# Calculated volume per atom, density and density of states near the Fermi level of crystals that contain silver

For 19 crystals that contain silver, the volume per atom, density and density of states near the Fermi level were calculated with PBE, using VASP. The results are given in the following table. The mean atomic mass given in the table was not a result of the calculations but followed directly from the chemical formula.

| crystal | structure | volume per atom (Å³) | mean atomic mass (u) | density (g/cm³) | DOS within 0.2 eV of the Fermi level (states/eV per atom) |
|---|---|---|---|---|---|
| AgAu2 | Cmcm | 17.9 | 167 | 15.54 | 0.29 |
| La2InAgAu4 | R-3m | 23.6 | 161 | 11.35 | 0.52 |
| La2AgPbSb4 | P-4m2 | 29.2 | 135 | 7.68 | 0.36 |
| La2TlCdAg4 | P4/mmm | 24.1 | 128 | 8.83 | 0.71 |
| TmYAg2 | Heusler | 24.3 | 118 | 8.11 | 2.36 |
| CuAgSn8 | C222 | 25.6 | 112 | 7.28 | 0.44 |
| Cu3Ag3SnBi | Pmm2 | 18.2 | 105 | 9.60 | 0.28 |
| LaZnAg | P-6m2 | 23.9 | 104 | 7.22 | 0.78 |
| Zn2In3Ag3 | P-6m2 | 20.2 | 100 | 8.20 | 0.31 |
| Ag3As | P6_3/mmc | 18.2 | 100 | 9.11 | 0.33 |
| FeAg3 | Pmm2 | 16.5 | 95 | 9.53 | 0.81 |
| Mg2In3Ag3 | P-6m2 | 21.0 | 90 | 7.09 | 0.30 |
| Cu2AgSn | F-43m | 16.5 | 88 | 8.91 | 0.23 |
| InCu2Ag | F-43m | 16.1 | 87 | 9.03 | 0.28 |
| Cu2AgRu | P3m1 | 14.0 | 84 | 9.94 | 0.84 |
| Ca2Ag2SbAs | Pmm2 | 25.3 | 82 | 5.39 | 0.31 |
| Ni2Cu3AgSn2 | R3m | 14.8 | 82 | 9.15 | 0.41 |
| Al2Ni3Ag3 | Pmm2 | 14.2 | 69 | 8.09 | 0.56 |
| AgAuB4C4 | P2/m | 11.8 | 40 | 5.57 | 0.25 |

The values in the table gave no indication that the density of states near the Fermi level depended on the volume per atom in a systematic way. The density of states near the Fermi level was highest for TmYAg2, at 2.36 states/eV per atom, and lowest for Cu2AgSn, at 0.23 states/eV per atom. Although the volume per atom of La2TlCdAg4, 24.1 Å³, was close to that of TmYAg2, 24.3 Å³, their density of states near the Fermi level differed markedly, at 0.71 states/eV per atom and 2.36 states/eV per atom.